Properties of point defects in crystals that contain selenium: distance to the site's neighbours and change in volume per atom

This table contains distance to the site's neighbours and change in volume per atom of 8 point defects in crystals that contain selenium, computed at the MACE-MPA-0+D3(BJ) level with MACE 0.3.16.

```
crystal	crystal structure	defect	mean distance to neighbours (Å)	change in volume (%)
BiSbTe2Se	P2/m	25% I	3.21	1.88
WMoSe4	P-3m1	25% Nb	2.58	0.32
Mo2SeS3	Pmn2_1	25% Fe	2.29	-0.06
Cd3SeS2	P3m1	16.7% Cl	2.76	-0.11
Ga2Tl2TeSe3	P3m1	12.5% Mg	2.72	-0.60
WSe2	P6_3/mmc	P-doped, cell of 24 atoms	2.41	-0.62
Ga2In2TeSe3	P3m1	16.7% Cl	2.80	-1.72
Sn2Se3S	P-3m1	25% Nb	2.65	-3.30
```

Across the table, the distance to the site's neighbours shows no clear dependence on the change in volume per atom. BiSbTe2Se with 25% I shows the largest distance to the site's neighbours of the table and Mo2SeS3 with 25% Fe the smallest. The mean distance to the site's neighbours is 2.91 Å for the 3 crystals that contain tellurium and 2.54 Å for all others.